We calculated the substitution energy, change in volume per atom and distance to the site's neighbours for 7 cadmium-doped crystals and collected the results in the table below. The method was MACE-MPA-0+D3(BJ), and the program was MACE 0.3.16.

```
crystal  crystal structure                      defect  substitution energy (eV)  change in volume (%)  mean distance to neighbours (Å)
TaBO4             I4_1/amd  Cd-doped, cell of 36 atoms                     7.982                 4.984                             2.15
ZnGeO3                 R-3  Cd-doped, cell of 40 atoms                     0.862                 1.915                             2.16
BaTiO3                Amm2  Cd-doped, cell of 40 atoms                     8.432                 2.712                             2.23
ScGaO3                  Cm  Cd-doped, cell of 30 atoms                     6.458                 2.114                             2.32
Ga2SeS               P-6m2  Cd-doped, cell of 32 atoms                     0.771                 1.208                             2.54
GaAlAs2               P3m1  Cd-doped, cell of 48 atoms                     1.049                 1.103                             2.59
Na2S                  Pnma  Cd-doped, cell of 24 atoms                     1.818                 0.451                             2.73
```

When we sorted the crystals by change in volume per atom, the distance to the site's neighbours mostly went the other way: where the change in volume per atom was larger, the distance to the site's neighbours was usually smaller. The trend breaks for Cd-doped BaTiO3 and Cd-doped ZnGeO3. Although the change in volume per atom of Cd-doped BaTiO3 is larger (2.712 %, compared with 1.915 % for Cd-doped ZnGeO3), the distance to the site's neighbours of Cd-doped BaTiO3 is larger (2.23 Å, compared with 2.16 Å). The change in volume per atom was largest for Cd-doped TaBO4 at 4.984 % and smallest for Cd-doped Na2S at 0.451 %.

In these calculations the defects carried no charge, and the energies assumed that atoms were exchanged with the pure elements.